Minimum optical phonon frequency, elastic constant C33, elastic constant C12 and volume per atom of crystals that contain oxygen

Calculated minimum optical phonon frequency, elastic constant C33, elastic constant C12 and volume per atom for 13 crystals that contain oxygen follow. Method: MACE-MPA-0, program: MACE.

```
crystal     structure  min. optical phonon at Γ (cm⁻¹)  C33 (GPa)  C12 (GPa)  volume per atom (Å³)
YTaGe2O8        I-4m2                            98.10     418.35       74.4                12.298
HfTiNb2O8       I-42m                            43.84     271.19      157.8                10.981
ScAlIn2O6       P-6m2                            80.73     257.12      142.3                12.273
Ba2GeSnO6      P4/mmm                          −144.11     242.24       86.4                13.641
LaSc2BO6          R32                           −76.98     174.34      117.7                12.300
La2Ti2SeO5     P4/mmm                          −109.70     143.41      134.6                14.748
GaCuSO           P3m1                            55.33     134.38       94.3                15.502
CdCuC2O6          R-3                           109.80     132.51      139.8                10.816
Mg2ZnHgO4        P4mm                            48.33     116.55       49.1                11.830
MgCd4O5           I-4                            80.17     112.38       79.4                15.912
BaY2FeO6          R-3                            49.77     101.06       82.3                15.716
Ba3Au2O6       I4/mmm                            45.24      94.88       73.9                17.566
Li7AgO4          R-3m                           −89.77      77.39       42.3                13.494
```

Within these crystals, volume per atom says little about minimum optical phonon frequency. Negative entries in the phonon table stand for imaginary frequencies. Where one appears, the structure is not stable in this form.